Listed below are 7 crystals that contain rubidium with their density and volume per atom, all calculated with SevenNet-0 in SevenNet 0.13.0.

```
crystal             structure  density (g/cm³)  volume per atom (Å³)
CsRbSnBrCl5              Imm2            3.198                 34.28
CsRbSc2Se4               C2/m            4.434                 29.22
Rb2IrF6                 P-3m1            4.972                 17.71
RbV2SbO6                I-42m            5.606                 12.00
RbPbI3       cubic perovskite            4.306                 51.93
Cs5RbCl6                P-3m1            3.143                 42.38
Rb2SnI6                 Fm-3m            4.269                 45.42
```

Crystals with a higher density mostly have a smaller volume per atom, though there are exceptions. For RbPbI3 (density 4.306 g/cm³, volume per atom 51.93 Å³) and CsRbSnBrCl5 (density 3.198 g/cm³, volume per atom 34.28 Å³), the tendency fails: the higher density belongs to RbPbI3, yet its volume per atom is larger. RbPbI3 is the denser of the two even though its volume per atom is larger. The reason is atomic mass: its atoms average 134.7 u, against 66.0 u for CsRbSnBrCl5. Density is mean atomic mass over volume per atom, so the heavier atoms outweigh the extra room. Of the entries, 3 contain caesium. Their mean density is 3.592 g/cm³, against 4.788 g/cm³ for the remainder. RbV2SbO6 has the highest density in the table, at 5.606 g/cm³, and Cs5RbCl6 the lowest, at 3.143 g/cm³.